# Computed outward shift of the neighbours and maximum gap near the Fermi level of selected point defects in crystals that contain sulfur

The table below gives the outward shift of the neighbours and maximum gap near the Fermi level of 14 point defects in crystals that contain sulfur, all calculated with PBE in VASP.

```
crystal     crystal structure                                                                     defect  mean outward shift of neighbours (Å)  max. gap near the Fermi level (eV)
MgZn2CdS4                  Pm                          Mg-on-Zn antisite (site 1 of 2), cell of 32 atoms                                  0.07                                 2.0
SiS2                    I-42d                                               Si vacancy, cell of 29 atoms                                 -0.49                                 2.3
SnS2                        –                                  S-on-Sn antisite, sheet, cell of 36 atoms                                 -0.11                                 1.5
Zn2Cd4SeS5                 Cm                                  S vacancy (site 3 of 5), cell of 23 atoms                                 -0.22                                 1.4
Cd2HgSeS2                P3m1                                 S vacancy (next to 4 Cd), cell of 23 atoms                                 -0.11                                 0.5
Bi3SbTe3S3                  –                 S vacancy (next to 4 Bi and 2 Sb), sheet, cell of 19 atoms                                 -0.08                                 0.6
NaS                     P-62m                                  S vacancy (site 2 of 2), cell of 35 atoms                                 -0.17                                 1.2
Sb4Te3S3                    –                          Te vacancy (site 2 of 3), sheet, cell of 19 atoms                                 -0.13                                 0.3
Zn3Cd3TeS5               P3m1                                  S vacancy (site 5 of 5), cell of 35 atoms                                 -0.32                                 0.4
GaTlSeS                     –                                  S-on-Se antisite, sheet, cell of 36 atoms                                  0.00                                 0.5
In4TeSeS2                   –                    Te-on-S antisite (site 1 of 2), sheet, cell of 32 atoms                                  0.07                                 1.4
FeS2                     Pnnm  Fe-on-S antisite, +2% biaxial strain in the (001) plane, cell of 24 atoms                                  0.01                                 0.3
Pb5SeS4                  C2/m                        Pb vacancy (next to 4 S and 2 Se), cell of 29 atoms                                  0.14                                 0.7
Pb3SeS2                I4/mmm                        Pb vacancy (next to 5 S and 1 Se), cell of 29 atoms                                  0.13                                 0.7
```

The maximum gap near the Fermi level and the outward shift of the neighbours show no clear relation in this table. No crystal in the table exceeds the outward shift of the neighbours of the Pb vacancy in Pb5SeS4, which is 0.14 Å, and none falls below that of the Si vacancy in SiS2, which is -0.49 Å.